## Results for crystals of space group Pm that contain tin: band gaps

Here are 8 crystals of space group Pm that contain tin with their band gaps, calculated with PBE using VASP. Keep in mind that the mean atomic mass comes from the formula, not from the calculations.

```
crystal	band gap (eV)	mean atomic mass (u)
SnO2	0.0	50.2
BeSn2S3	0.7	57.1
GeSn2O3	0.9	59.7
Ca2Sn2N	0.0	66.3
Sn4Se3S	0.9	93.0
Y2Sn5	0.0	110.2
GeSn3Te4	0.2	117.4
SnPb5Se6	0.1	135.7
```

For these crystals, the band gap does not follow the mean atomic mass in any obvious way.

Keep in mind that PBE tends to give band gaps smaller than those measured.